**Density and shortest interatomic distance calculated for crystals with the fcc structure**

The table below lists the density and shortest interatomic distance of 8 crystals with the fcc structure. All values were calculated with r2SCAN in the unnamed code.

| crystal | density (g/cm³) | shortest distance (Å) |
|---|---|---|
| Ir | 22.47 | 2.719 |
| Ni | 9.25 | 2.461 |
| Al | 2.82 | 2.823 |
| Rh | 12.46 | 2.688 |
| Pb | 11.07 | 3.529 |
| Ca | 1.54 | 3.937 |
| Ce | 9.17 | 3.298 |
| Sr | 2.56 | 4.313 |

- A larger shortest interatomic distance mostly goes with a lower density in this table, but not in every case.
- An exception to this tendency is formed by Ir and Ni. The shortest interatomic distance of Ir is larger (2.719 Å against 2.461 Å), yet its density (22.47 g/cm³) is higher than that of Ni (9.25 g/cm³).
- Ir and Rh have nearly the same shortest interatomic distance, 2.719 Å and 2.688 Å, but clearly different values of density: 22.47 g/cm³ for Ir and 12.46 g/cm³ for Rh.